### Crystals of two elements, calculated densities of states near the Fermi level

The table lists densities of states near the Fermi level for 9 crystals of two elements, calculated with optB88-vdW in CP2K. The input structures are PBEsol relaxed structures. The mean atomic mass column comes from the formula, not from the calculations.

```
crystal   structure  mean atomic mass (u)  DOS within 0.2 eV of the Fermi level (states/eV per atom)
NiSi          P2_13                    43                                                      0.327
Al5Ga          C2/m                    34                                                      0.397
TiSe      NiAs type                    63                                                      0.582
TiSi2          Cmcm                    35                                                      0.262
ZrHg3    Cu3Au type                   173                                                      0.839
TcSi          P2_13                    63                                                      0.701
In2Te          C2/m                   119                                                      0.398
TaNb           Cmmm                   137                                                      1.396
PtAs2          C2/m                   115                                                      0.347
```

On the whole, density of states near the Fermi level follows mean atomic mass: the higher the mean atomic mass, the higher the density of states near the Fermi level, with exceptions. NiSi and Al5Ga go against this: NiSi has the higher mean atomic mass (43 u against 34 u) but the lower density of states near the Fermi level (0.327 states/eV per atom against 0.397 states/eV per atom).

Likewise, In2Te has a higher mean atomic mass than TcSi (119 u vs. 63 u) but a lower density of states near the Fermi level (0.398 states/eV per atom vs. 0.701 states/eV per atom). Of all entries, TaNb has the highest density of states near the Fermi level, 1.396 states/eV per atom, and TiSi2 the lowest density of states near the Fermi level, 0.262 states/eV per atom.